Band gap, electron affinity and ionisation energy of single layers that contain selenium

Below are band gap, electron affinity and ionisation energy of 9 single layers that contain selenium, calculated with r2SCAN using GPAW 26.7.0.

```
crystal,band gap (eV),electron affinity (eV),ionisation energy (eV)
HfSn3Se2S6,0.835,5.8,6.6
Hf3SnSe2S6,0.474,6.0,6.5
ZrSn2Se6,0.646,5.6,6.3
ZrPt2Se2S4,1.386,4.8,6.2
Al3Se2S,2.304,3.8,6.1
In2Sb4Te3Se6,0.437,5.1,5.6
Mo2TeSe2S,1.443,4.0,5.4
Zr3Te2Se3S,0.322,4.9,5.2
Pb8SeS7,2.016,2.6,4.6
```

The electron affinity and the band gap tend to move in opposite directions: larger electron affinity, smaller band gap. An exception: HfSn3Se2S6 has a larger electron affinity than Zr3Te2Se3S (5.8 eV, 4.9 eV), and still its band gap is larger (0.835 eV, 0.322 eV). Averaged over the 3 crystals that contain tin, the band gap is 0.652 eV, against 1.318 eV for the rest.